The bulk modulus, Young's modulus and Debye temperature shown here for 19 crystals that contain lead are calculated values. MACE was used, with MACE-MPA-0 as the method.

```
crystal       structure  bulk modulus (GPa)  Young's modulus (GPa)  elastic Debye temperature (K)
SrGe2PbO6          R-3m              163.13                 246.24                            524
SrTiSnPbO6     P4_2/mmc              155.79                 219.92                            493
HfTiPb2O6          Imm2              116.08                 130.98                            329
Ti6GaPb            Pm-3              104.74                 107.59                            316
HfTiPb2O6         Fm-3m              173.42                 117.05                            305
TiSnPb2O6          Pmm2               72.98                  86.75                            284
TiSnPb2O6          P4mm               75.84                  82.77                            276
Mg2Pb3SeS4          R3m               54.64                  68.44                            241
GePb6C5            P31m               69.22                  85.63                            230
Pb5SeS4            C2/m               48.39                  61.78                            197
Zn2Pb3SeS4          R3m               41.79                  48.03                            194
Ta4SnPbC4          P3m1              119.92                  64.88                            192
Pb2SeS           P4/mmm               46.52                  58.90                            188
Pb4TeS3           Pm-3m               44.92                  57.54                            187
Pb4Se3S           Pm-3m               45.22                  57.49                            183
SiGePb               Cm               46.33                  43.19                            179
Pb4TeSe2S        I4/mmm               42.60                  52.70                            172
BaPbO2             R-3m               38.70                  23.66                            134
GePb        zinc blende               29.77                  29.10                            129
```

A tendency can be seen for the Debye temperature to be higher in crystals whose Young's modulus is higher. This does not hold for every pair. Pb4TeS3 has a higher Young's modulus than Zn2Pb3SeS4 (57.54 GPa against 48.03 GPa), but a lower Debye temperature (187 K against 194 K).